Here we summarize PBE calculations in VASP 6.6.1 of the work function, surface energy, mean nearest-neighbour distance and density of states near the Fermi level for 12 films that contain magnesium.

```json
[
  {"crystal": "SrMg(110)", "crystal structure": "CsCl type", "film": "11.8 Å", "work function (eV)": 2.775, "surface energy (J/m²)": 0.488, "mean nearest-neighbour distance (Å)": 3.494, "DOS within 0.2 eV of the Fermi level (states/eV per atom)": 1.031},
  {"crystal": "Ca6MgAu(100)", "crystal structure": "C2/m", "film": "5.9 Å", "work function (eV)": 2.800, "surface energy (J/m²)": 0.565, "mean nearest-neighbour distance (Å)": 3.145, "DOS within 0.2 eV of the Fermi level (states/eV per atom)": 1.015},
  {"crystal": "Li2LuMg(110)", "crystal structure": "Heusler", "film": "5.0 Å", "work function (eV)": 3.098, "surface energy (J/m²)": 0.621, "mean nearest-neighbour distance (Å)": 3.126, "DOS within 0.2 eV of the Fermi level (states/eV per atom)": 0.979},
  {"crystal": "Mg3Au(0001)", "crystal structure": "P6_3/mmc", "film": "12.8 Å", "work function (eV)": 3.323, "surface energy (J/m²)": 0.872, "mean nearest-neighbour distance (Å)": 2.771, "DOS within 0.2 eV of the Fermi level (states/eV per atom)": 0.343},
  {"crystal": "LiMg2(10-10)", "crystal structure": "R32", "film": "6.3 Å", "work function (eV)": 3.324, "surface energy (J/m²)": 0.664, "mean nearest-neighbour distance (Å)": 3.036, "DOS within 0.2 eV of the Fermi level (states/eV per atom)": 0.487},
  {"crystal": "Mg5Cd(010)", "crystal structure": "C2/m", "film": "4.8 Å", "work function (eV)": 3.495, "surface energy (J/m²)": 0.747, "mean nearest-neighbour distance (Å)": 3.049, "DOS within 0.2 eV of the Fermi level (states/eV per atom)": 0.586},
  {"crystal": "Mg5Ge(10-10)", "crystal structure": "R32", "film": "9.4 Å", "work function (eV)": 3.537, "surface energy (J/m²)": 0.535, "mean nearest-neighbour distance (Å)": 2.843, "DOS within 0.2 eV of the Fermi level (states/eV per atom)": 0.406},
  {"crystal": "MgAl(11-20)", "crystal structure": "R-3m", "film": "9.2 Å", "work function (eV)": 3.544, "surface energy (J/m²)": 0.704, "mean nearest-neighbour distance (Å)": 2.882, "DOS within 0.2 eV of the Fermi level (states/eV per atom)": 0.412},
  {"crystal": "Mg2ZnPd(110)", "crystal structure": "Heusler", "film": "6.9 Å", "work function (eV)": 3.939, "surface energy (J/m²)": 0.880, "mean nearest-neighbour distance (Å)": 2.748, "DOS within 0.2 eV of the Fermi level (states/eV per atom)": 0.426},
  {"crystal": "MgHg2(110)", "crystal structure": "I4/mmm", "film": "11.1 Å", "work function (eV)": 3.995, "surface energy (J/m²)": 0.265, "mean nearest-neighbour distance (Å)": 2.976, "DOS within 0.2 eV of the Fermi level (states/eV per atom)": 0.347},
  {"crystal": "MgAgSb(100)", "crystal structure": "P4/nmm", "film": "6.7 Å", "work function (eV)": 4.342, "surface energy (J/m²)": 0.476, "mean nearest-neighbour distance (Å)": 2.761, "DOS within 0.2 eV of the Fermi level (states/eV per atom)": 0.167},
  {"crystal": "MgFeB4(11-20)", "crystal structure": "P6/mmm", "film": "4.5 Å", "work function (eV)": 4.793, "surface energy (J/m²)": 2.090, "mean nearest-neighbour distance (Å)": 1.909, "DOS within 0.2 eV of the Fermi level (states/eV per atom)": 0.390}
]
```

On the whole, a larger mean nearest-neighbour distance goes with a higher density of states near the Fermi level, but not in every case. Compare MgHg2(110) and Mg2ZnPd(110). The mean nearest-neighbour distance is larger for MgHg2(110) (2.976 Å against 2.748 Å), but the density of states near the Fermi level of MgHg2(110) is lower (0.347 states/eV per atom against 0.426 states/eV per atom), contrary to the trend.